The maximum zone-centre phonon frequency without LO shift and density of 12 crystals that contain oxygen were calculated with PET-MAD-S 1.6 in UPET and are gathered in the table that follows. No calculation lies behind the mean atomic mass, which is determined by the composition given in the formula.

```
crystal	max. phonon at Γ, no LO shift (cm⁻¹)	density (g/cm³)	mean atomic mass (u)
Bi2SO2 (Pnnm)	536.2	8.934	96.4
HfSiO4 (F-43m)	1064.8	3.271	45.1
SiGeSn2O8 (R3m)	1121.6	2.779	38.8
MgCdW2O6 (R3)	739.1	8.858	60.0
TiO2 (fluorite)	588.2	4.799	26.6
AlAuMo2O8 (P2)	815.4	6.736	45.3
TeO3 (R-3c)	839.2	6.310	43.9
CoCuSeO (R3m)	659.7	6.478	54.4
CdO (rock salt)	272.8	8.194	64.2
HfTiO4 (I-4m2)	675.5	6.324	48.4
SiGe2SnO8 (P2/m)	872.4	6.060	35.0
NaNO2 (Imm2)	1329.1	2.201	17.2
```

There is a broad tendency for the density to move opposite to the maximum zone-centre phonon frequency without LO shift, so that a higher maximum zone-centre phonon frequency without LO shift mostly comes with a lower density. Not every pair follows it, however. For AlAuMo2O8 the maximum zone-centre phonon frequency without LO shift is 815.4 cm⁻¹ and for TiO2 it is 588.2 cm⁻¹, so AlAuMo2O8 has the higher maximum zone-centre phonon frequency without LO shift, but its density of 6.736 g/cm³ is higher than the 4.799 g/cm³ found for TiO2. Averaged over the 3 crystals that contain silicon, the maximum zone-centre phonon frequency without LO shift is 1019.6 cm⁻¹, against 717.2 cm⁻¹ for the rest.